The table holds calculated band gaps. It covers 15 crystals that contain gallium. The method is WC, and the program is SIESTA 5.4.2. The structures used here come from an earlier relaxation with LDA. Mean atomic masses were not calculated by the method. They are taken from the formula.

| crystal | structure | band gap (eV) | mean atomic mass (u) |
|---|---|---|---|
| ScAlGa2S6 | R3 | 0.9 | 40.37 |
| Ga2SbN3 | P3m1 | 0.0 | 50.54 |
| GaPO4 | P3_121 | 4.8 | 27.45 |
| AlGa2P3 | P3m1 | 1.4 | 43.23 |
| Ga2BiN3 | P3m1 | 0.0 | 65.07 |
| GaSbO4 | P3_121 | 2.1 | 42.58 |
| TaGaO4 | P3_121 | 4.7 | 52.44 |
| LuAlGa2S6 | R3 | 1.0 | 53.38 |
| ScGa2N3 | P3m1 | 2.4 | 37.74 |
| GaNO4 | P3_121 | 4.1 | 24.62 |
| HfGa6Fe6 | Immm | 0.0 | 71.68 |
| AlGaO3 | R3c | 4.1 | 28.94 |
| GaCuO2 | P6_3/mmc | 1.1 | 41.32 |
| Sc2GaN3 | I4/mmm | 0.3 | 33.61 |
| GaAs | Pa-3 | 0.0 | 72.32 |

Where the mean atomic mass is higher, the band gap is usually smaller. TaGaO4 and Sc2GaN3 run against this tendency. The mean atomic mass of TaGaO4 is higher, at 52.44 u against 33.61 u. Yet its band gap is larger, at 4.7 eV against 0.3 eV. Compare TaGaO4 with LuAlGa2S6. Their mean atomic masses nearly match, at 52.44 u and 53.38 u. Their band gaps do not, at 4.7 eV and 1.0 eV. For the 6 crystals that contain oxygen, the band gap averages 3.5 eV. For all others it averages 0.7 eV.